Listed here are 10 point defects in crystals that contain lead together with their outward shift of the neighbours and maximum gap near the Fermi level, which were computed with rVV10 using the unnamed plane-wave code.

| crystal | crystal structure | defect | mean outward shift of neighbours (Å) | max. gap near the Fermi level (eV) |
|---|---|---|---|---|
| PbSb4Te7 | P-3m1 | Sb vacancy (site 2 of 2), cell of 35 atoms | -0.011 | 0.246 |
| PbBi2Te4 | R-3m | Pb-on-Te antisite (3-fold site), cell of 28 atoms | -0.070 | 0.253 |
| CdPbPF | P4/nmm | Cd-on-Pb antisite, cell of 32 atoms | -0.074 | 0.257 |
| PbSnS2 | Amm2 | S vacancy (5-fold site), cell of 23 atoms | -0.114 | 0.403 |
| PbAs2Te2Se2 | R-3m | As vacancy, cell of 27 atoms | 0.008 | 0.473 |
| Ge2SnPbSe4 | Pm | Ge vacancy (site 1 of 2), cell of 31 atoms | 0.006 | 0.474 |
| SnPbO2 | Pmm2 | Pb vacancy (site 1 of 2), cell of 23 atoms | 0.250 | 0.597 |
| CdPbSeS | R3m | Se-on-Pb antisite, cell of 28 atoms | 0.164 | 0.976 |
| PbO | Pbcm | Pb vacancy, cell of 31 atoms | 0.484 | 0.987 |
| PbBr2 | P3m1 | Br-on-Pb antisite (site 2 of 3), cell of 36 atoms | 0.044 | 1.117 |

Among the entries, the Br-on-Pb antisite in PbBr2 has the largest maximum gap near the Fermi level at 1.117 eV, while the Sb vacancy in PbSb4Te7 has the smallest, at 0.246 eV. In general, a larger maximum gap near the Fermi level goes along with a larger outward shift of the neighbours in this set. The S vacancy in PbSnS2 and the Sb vacancy in PbSb4Te7 go against this: the S vacancy in PbSnS2 has the larger maximum gap near the Fermi level of the two (0.403 eV against 0.246 eV), yet its outward shift of the neighbours is smaller (-0.114 Å against -0.011 Å).